For 9 crystals that contain oxygen, the table gives the band gap and effective hole mass. These are calculated values, obtained with RPBE in VASP 6.6.1. The atomic positions and cell shapes come from an earlier relaxation with PBE. We include the mean atomic mass for reference. It comes from the chemical formula, not from the calculations.

| crystal | structure | band gap (eV) | hole mass (mₑ) | mean atomic mass (u) |
|---|---|---|---|---|
| ScAlO3 | R3c | 4.763 | 1.12 | 24 |
| NaLaZr2O6 | I-42m | 3.689 | 1.28 | 44 |
| NaLiNb2O6 | R3 | 3.217 | 2.73 | 31 |
| BaZrAl2O6 | R32 | 3.097 | 1.11 | 38 |
| ScInO3 | R3c | 2.799 | 1.87 | 42 |
| AlGaIn2O6 | R3 | 2.051 | 1.75 | 42 |
| ScPb2BiO6 | Imm2 | 1.520 | 1.01 | 76 |
| SiPb2O4 | I4/mmm | 1.405 | 0.89 | 72 |
| NbBiO4 | I-4m2 | 1.050 | 0.80 | 61 |

Of all the crystals in the table, ScAlO3 has the largest band gap, 4.763 eV, and NbBiO4 the smallest, 1.050 eV. On the whole, the band gap is smaller where the mean atomic mass is higher, although this is a tendency and not a strict rule. NaLaZr2O6 and BaZrAl2O6 go against this. Although NaLaZr2O6 has the higher mean atomic mass of the two (44 u and 38 u), its band gap of 3.689 eV is larger than the 3.097 eV of BaZrAl2O6.